The table below gives effective hole mass and volume per atom for 12 crystals that contain silver, all calculated with LDA using GPAW.

<table>
<tr><th>crystal</th><th>hole mass (mₑ)</th><th>volume per atom (Å³)</th></tr>
<tr><td>LaAgO2 (R-3m)</td><td>1.233</td><td>18.4</td></tr>
<tr><td>Al2CuAgS4 (I-4)</td><td>0.704</td><td>18.8</td></tr>
<tr><td>BeGaAgS3 (P-1)</td><td>1.329</td><td>18.8</td></tr>
<tr><td>Cs2AgBiF6 (Fm-3m)</td><td>0.725</td><td>18.9</td></tr>
<tr><td>Zn2GaAgS4 (I-42m)</td><td>0.530</td><td>19.5</td></tr>
<tr><td>SrAgTeF (P4/nmm)</td><td>0.400</td><td>20.9</td></tr>
<tr><td>LiGa2AgSe4 (I-4)</td><td>0.356</td><td>23.0</td></tr>
<tr><td>BaAgTeF (P4/nmm)</td><td>0.425</td><td>23.0</td></tr>
<tr><td>NbAg3S4 (P-43m)</td><td>0.654</td><td>24.8</td></tr>
<tr><td>AlGaAg2Te4 (I-4)</td><td>0.150</td><td>28.8</td></tr>
<tr><td>ScAgI4 (P2/m)</td><td>0.526</td><td>32.2</td></tr>
<tr><td>Cs2AgBiBr6 (Fm-3m)</td><td>0.308</td><td>33.3</td></tr>
</table>

As a rule, the larger the effective hole mass, the smaller the volume per atom, although the trend is not strict. One exception is NbAg3S4: its effective hole mass is larger than that of SrAgTeF (0.654 mₑ against 0.400 mₑ), yet its volume per atom is larger (24.8 Å³ against 20.9 Å³). A further case is ScAgI4 compared with LiGa2AgSe4. Its effective hole mass is larger (0.526 mₑ versus 0.356 mₑ), and still the volume per atom comes out larger for ScAgI4, at 32.2 Å³ against 23.0 Å³ for LiGa2AgSe4. The largest effective hole mass in the table belongs to BeGaAgS3 (1.329 mₑ), the smallest to AlGaAg2Te4 (0.150 mₑ). I would not tell Zn2GaAgS4 and ScAgI4 apart by effective hole mass (0.530 mₑ and 0.526 mₑ), but their volume per atom values, 19.5 Å³ and 32.2 Å³, differ clearly. Calculations of this kind don't show whether all of these crystals can be made. Some of them exist only on paper.